## Calculated lattice parameters a of crystals of the CsCl type

Below are 7 crystals of the CsCl type with their lattice parameters a. The values come from rMS-RPBEl calculations in VASP. The mean atomic mass needs no calculation beyond the formula itself.

| crystal | a (Å) | mean atomic mass (u) |
|---|---|---|
| YBi | 3.89 | 148.94 |
| YSb | 3.80 | 105.33 |
| GdZn | 3.59 | 111.31 |
| YAs | 3.58 | 81.91 |
| YP | 3.49 | 59.94 |
| IrSi | 2.98 | 110.15 |
| CoSi | 2.77 | 43.51 |

Crystals with a larger lattice parameter a mostly have a higher mean atomic mass as well. The tendency does not hold for YAs and IrSi. Although YAs has the larger lattice parameter a of the two (3.58 Å, 2.98 Å), its mean atomic mass of 81.91 u is lower than the 110.15 u of IrSi. Along YP 3.49 Å, YAs 3.58 Å, YSb 3.80 Å, YBi 3.89 Å, where one element moves down its group, the lattice parameter a rises throughout.